### Calculated volume per atom and density for crystals of space group C2/m

The table lists the volume per atom and density of 9 crystals of space group C2/m, calculated with SCAN+rVV10 in VASP 6.6.1.

```
crystal    volume per atom (Å³)  density (g/cm³)
Mg2SiGeO6                  8.53            4.778
Mg2GeSnO6                  9.89            5.641
Cd2HgC3N6                 13.35            5.656
In2Ge2O7                  12.89            5.700
Sb2Te5                    35.46            5.898
CdHg2C3N6                 13.65            6.423
CdPbS2                    23.08            6.903
HfTeSe                    28.10            7.585
Bi2Te2O                   27.56            8.306
```

The volume per atom and the density mostly rise together across the table. Sb2Te5 runs against this: its volume per atom is larger than that of CdPbS2 (35.46 Å³ against 23.08 Å³), yet its density is lower (5.898 g/cm³ against 6.903 g/cm³).

To obtain the density in g/cm³, divide the mean atomic mass in u by the volume per atom in Å³ and multiply by 1.6605. A mean density of 5.373 g/cm³ holds for the 3 crystals that contain germanium, and one of 6.795 g/cm³ for the others.

Calculations of this kind do not show whether all of these crystals can be made, and some exist only on paper.